Below we give the elastic constant C11 and density for 8 crystals that contain carbon, as calculated with PBEsol in the unnamed code. The mean atomic mass column reflects the composition only and is not a result of the calculations.

| crystal | C11 (GPa) | density (g/cm³) | mean atomic mass (u) |
|---|---|---|---|
| Zr2InC (P6_3/mmc) | 266 | 7.165 | 77.32 |
| ZrNbRuC (P-6m2) | 364 | 8.649 | 74.30 |
| TiRuWC (P-6m2) | 461 | 11.521 | 86.20 |
| LiTiCo6C2 (P4/mmm) | 466 | 7.137 | 43.24 |
| Hf2TiCN2 (P3m1) | 497 | 11.181 | 74.15 |
| TiNbCN (P3m1) | 499 | 6.590 | 41.70 |
| Nb3Mo3C2N4 (P-3m1) | 544 | 8.537 | 53.88 |
| SiC5 (P-3m1) | 714 | 3.397 | 14.69 |

The mean atomic mass and the elastic constant C11 run in opposite directions: where the mean atomic mass is higher, the elastic constant C11 is usually lower. The trend does not hold for TiRuWC and Zr2InC. Although the mean atomic mass of TiRuWC is higher (86.20 u against 77.32 u), its elastic constant C11 is higher (461 GPa against 266 GPa).